Sheets that contain selenium: effective electron mass and band gap

The table below lists the effective electron mass and band gap of 6 sheets that contain selenium, calculated with TPSS in VASP 6.6.1. All calculations used structures previously relaxed at the r2SCAN level.

\begin{tabular}{lrr}
\hline
crystal & electron mass (mₑ) & band gap (eV) \\
\hline
BiSbSe3 & 0.126 & 0.7 \\
Ga2In2SeS3 & 0.218 & 2.0 \\
AlGa3In4Se2S6 & 0.244 & 2.1 \\
AlGaIn2SeS3 & 0.269 & 2.2 \\
Al3GaIn4Se2S6 & 0.329 & 2.2 \\
Al2In2SeS3 & 0.811 & 2.3 \\
\hline
\end{tabular}

Al2In2SeS3 came out with the largest band gap, 2.3 eV. At the other end, BiSbSe3 gave 0.7 eV. In most cases, the crystals with the larger band gap also showed the larger effective electron mass.